## Volume per atom and band gap for a set of crystals of four elements

The following table presents calculated values of the volume per atom and band gap for 11 crystals of four elements. The calculations were performed in GPAW 26.7.0 with revPBE.

```
crystal             volume per atom (Å³)  band gap (eV)
Ta2VWC2 (P3m1)                      13.1            0.0
GaBPN (P3m1)                        12.4            0.4
Al3GaSb2As2 (Cmm2)                  27.3            0.4
B6AsP2N3 (P31m)                      9.3            0.5
Ga5InAsP5 (P3m1)                    23.0            0.7
Al6Ga2As7P (Cm)                     23.7            1.4
Rb2KFeF6 (Fm-3m)                    19.4            1.8
Rb2KCrF6 (Fm-3m)                    18.9            2.4
Li2TaNbO6 (R3)                      11.2            3.5
ZrHfSi2O8 (I-4m2)                   11.3            4.6
Rb2KGaF6 (Fm-3m)                    19.0            5.8
```

Within this table, the volume per atom and the band gap show no clear relation to each other.

With revPBE, calculated band gaps tend to fall below the measured ones. As revPBE typically yields slightly larger volumes than are measured, the calculated densities are usually slightly lower than measured ones.